## A comparison of lattice parameter c and density among crystals of space group Cmc2_1 that contain sulfur

This screening covered 10 crystals of space group Cmc2_1 that contain sulfur. Their lattice parameter c and density were computed with SevenNet-l3i5 in SevenNet 0.13.0 and are collected in the table. Keep in mind that the mean atomic mass is taken from the formula and is not an output of the calculations.

<table>
<tr><th>crystal</th><th>c (Å)</th><th>mean atomic mass (u)</th><th>density (g/cm³)</th></tr>
<tr><td>MgZnCdS2O</td><td>5.90</td><td>47.0</td><td>4.09</td></tr>
<tr><td>La2SeSO2</td><td>6.00</td><td>70.1</td><td>5.73</td></tr>
<tr><td>Cu2SiS3</td><td>6.09</td><td>41.9</td><td>3.91</td></tr>
<tr><td>Zn2CdS3</td><td>6.48</td><td>56.6</td><td>4.26</td></tr>
<tr><td>MgZnCdS3</td><td>6.54</td><td>49.7</td><td>3.57</td></tr>
<tr><td>Ag2GeS3</td><td>6.58</td><td>64.1</td><td>4.62</td></tr>
<tr><td>Li4TiS3O</td><td>7.01</td><td>20.9</td><td>2.05</td></tr>
<tr><td>Li4GeS3O</td><td>7.12</td><td>23.6</td><td>2.35</td></tr>
<tr><td>Li4ZrS3O</td><td>7.38</td><td>25.7</td><td>2.37</td></tr>
<tr><td>Li4SnS3O</td><td>7.42</td><td>28.7</td><td>2.69</td></tr>
</table>

In this set, a larger lattice parameter c generally comes with a lower density, although the relation is not strict. Ag2GeS3 goes against the trend when set beside Cu2SiS3. Its lattice parameter c is larger, 6.58 Å against 6.09 Å, while its density is higher, 4.62 g/cm³ against 3.91 g/cm³.

At the two ends of the lattice parameter c range stand Li4SnS3O, at the top with 7.42 Å, and MgZnCdS2O, at the bottom with 5.90 Å. If we split the table into crystals that contain lithium and those that do not, the 4 in the first group have a mean lattice parameter c of 7.23 Å and the rest a mean of 6.27 Å.